The table lists distance to the site's neighbours, density of states near the Fermi level and substitution energy for 7 copper-doped crystals that contain palladium, calculated with PBEsol in the unnamed code.

| crystal | crystal structure | defect | mean distance to neighbours (Å) | DOS within 0.4 eV of the Fermi level (states/eV per atom) | substitution energy (eV) |
|---|---|---|---|---|---|
| CeMgPd | P-62m | Cu-doped, cell of 27 atoms | 2.9774 | 3.1 | 1.441 |
| Ti2PdPt9 | P4/mmm | Cu-doped, cell of 24 atoms | 2.7083 | 0.7 | 0.483 |
| MnPd | CsCl type | Cu-doped, cell of 32 atoms | 2.6103 | 0.6 | -0.246 |
| PdSe2 | Pa-3 | Cu-doped, cell of 24 atoms | 2.5465 | 0.6 | 0.520 |
| NiPdSi | Amm2 | Cu-doped, cell of 27 atoms | 2.4880 | 0.5 | 2.367 |
| NiPdSiGe | Pmc2_1 | Cu-doped, cell of 32 atoms | 2.4496 | 0.3 | 1.102 |
| Ni3PdSi4 | Pm | Cu-doped, cell of 32 atoms | 2.5371 | 0.3 | 1.235 |

The 3 crystals that contain silicon have a mean density of states near the Fermi level of 0.4 states/eV per atom. The others average 1.2 states/eV per atom. The distance to the site's neighbours and the density of states near the Fermi level tend to rise together, with some exceptions. Cu-doped Ni3PdSi4 and Cu-doped NiPdSi run against this: Cu-doped Ni3PdSi4 has the larger distance to the site's neighbours (2.5371 Å against 2.4880 Å), yet its density of states near the Fermi level is lower, 0.3 states/eV per atom against 0.5 states/eV per atom.